Using GPAW 26.7.0 at the PBE0@PBE level, the minimum direct gaps were computed for 15 crystals that contain nitrogen, and the table below reports them. These calculations start from structures relaxed in a preceding step with PBEsol. No calculation is needed for the mean atomic mass, since it follows from the formula alone.

```
crystal      structure  mean atomic mass (u)  minimum direct gap (eV)
AlBAsN             R3m                 31.68                    2.002
La8Te3Se3N4         Pm                 99.28                    2.077
Sr2ZnN2         I4/mmm                 53.73                    2.421
Ca2ZnN2         I4/mmm                 34.71                    2.706
Hf3N4            Fd-3m                 84.50                    2.804
HfGe5N8            I-4                 46.69                    3.476
PbCN2             R-3m                 61.81                    3.683
ZnGa6SiN8           Pm                 38.99                    3.833
LiMgN             Pnma                 15.08                    4.132
ZrSi2N4             Pm                 29.06                    4.341
AlGa2N3             Cc                 34.74                    4.485
Si3Ge3N8            C2                 29.59                    5.324
AlBN2             R-3m                 16.45                    5.502
Al2GaN3         I4/mmm                 27.62                    5.551
AlB5N6            P3m1                 13.76                    6.804
```

Among all entries, AlB5N6 shows the largest minimum direct gap and AlBAsN the smallest minimum direct gap, with values of 6.804 eV and 2.002 eV respectively. Comparing the columns shows that a smaller minimum direct gap mostly accompanies a higher mean atomic mass, even if the pattern has exceptions. The comparison between PbCN2 and AlBAsN departs from this pattern, since PbCN2 has the higher mean atomic mass, 61.81 u against 31.68 u, while its minimum direct gap is larger, 3.683 eV against 2.002 eV. A mean minimum direct gap of 4.869 eV is found for the 5 crystals that contain aluminium, and one of 3.480 eV for the remaining crystals.